Every value in the table below is a calculated one: VASP was used with optB86b-vdW to obtain the shear modulus and Drude plasma energy of 6 crystals of two elements.

\begin{tabular}{lrrr}
\hline
crystal & structure & shear modulus (GPa) & Drude plasma energy (eV) \\
\hline
HfN & rock salt & 164.2 & 9.200 \\
NbIr & P4/mmm & 114.0 & 7.811 \\
AlCo & CsCl type & 113.3 & 3.999 \\
CuIr & P4/mmm & 74.1 & 7.381 \\
CuPd & CsCl type & 49.9 & 5.834 \\
CaPd & CsCl type & 22.3 & 4.636 \\
\hline
\end{tabular}

At one end of the range is HfN, whose shear modulus is highest in the table at 164.2 GPa, and at the other end is CaPd, whose shear modulus is lowest, at 22.3 GPa. The shear modulus follows the Drude plasma energy fairly well here. In most pairs of crystals, the one with the higher Drude plasma energy also has the higher shear modulus. One exception is worth pointing out: CuPd has a higher Drude plasma energy than AlCo (5.834 eV against 3.999 eV), but its shear modulus is lower, 49.9 GPa compared with 113.3 GPa.